**Calculated volume per atom and maximum atomic spin moment of crystals of three elements**

For 18 crystals of three elements, the table gives the volume per atom and maximum atomic spin moment as calculated with PBE in VASP.

| crystal | volume per atom (Å³) | max. spin moment of an atom (μB) |
|---|---|---|
| Co6Sn4C (P6_3/mmc) | 14.53 | 0.00 |
| LaAl3Co2 (Cmcm) | 16.98 | 0.00 |
| CoPdB (Fdd2) | 10.81 | 0.00 |
| Zr3Ga2Co6 (Im-3m) | 14.27 | 0.00 |
| LaIn2Ni (Cmcm) | 23.63 | 0.00 |
| LaCo2As4 (Fddd) | 20.05 | 0.51 |
| Ru6GePb (P-6m2) | 15.18 | 0.52 |
| Ta3Mn8Al (P3m1) | 12.85 | 1.03 |
| Fe3CoB4 (Pm) | 7.91 | 1.30 |
| ZrCrCo2 (P6_3mc) | 13.65 | 1.53 |
| Y3CoAu5 (R-3) | 20.90 | 1.65 |
| SrFe3Si2 (Imma) | 15.06 | 1.81 |
| MgIn6Fe6 (P6/mmm) | 17.30 | 2.28 |
| Fe3Au3O8 (R32) | 12.37 | 2.47 |
| AlFe2Co3 (P-3m1) | 11.57 | 2.78 |
| ZnCr2O4 (spinel) | 10.67 | 2.85 |
| FeCo2Pt3 (Pmmm) | 13.67 | 2.97 |
| La2Mn2In (P4/mbm) | 24.84 | 3.19 |

Across the table, the volume per atom does not follow the maximum atomic spin moment in any clear way. Separating the 6 crystals that contain iron from the rest gives mean values of maximum atomic spin moment of 2.27 μB and 0.94 μB, respectively.